## Table of maximum zone-centre phonon frequency without LO shift, elastic constant C33, elastic constant C13 and density for crystals of space group P-6m2

The following table holds calculated values. It gives the maximum zone-centre phonon frequency without LO shift, elastic constant C33, elastic constant C13 and density for 9 crystals of space group P-6m2. The calculations used PET-OMat-S in UPET.

```
crystal     max. phonon at Γ, no LO shift (cm⁻¹)  C33 (GPa)  C13 (GPa)  density (g/cm³)
Ir9Mo                                     234.57      570.5     200.70            20.69
NbCo6Mo                                   281.71      415.4     118.90             9.58
ZrCo6Ge5Sn                                352.00      398.3      88.49             8.60
Ru4SiGe                                   304.19      317.9     184.11            10.13
YGaN2                                     599.20      222.3      76.83             5.24
Cu3Au3Sn2                                 185.91      141.2      88.38            12.10
Ag3Au3Sb2                                 133.02      123.5      85.19            12.11
Ga6CoCu                                   194.96       95.8      51.61             7.00
LaGePb                                    152.26       76.8      25.92             7.94
```

The table shows a tendency. The elastic constant C13 mostly grows with the density. Compare Ag3Au3Sb2 with NbCo6Mo. The density is higher for Ag3Au3Sb2 (12.11 g/cm³ against 9.58 g/cm³). The elastic constant C13 is lower for Ag3Au3Sb2 (85.19 GPa against 118.90 GPa). This runs against the tendency. Among these crystals, the density is highest for Ir9Mo (20.69 g/cm³). It is lowest for YGaN2 (5.24 g/cm³).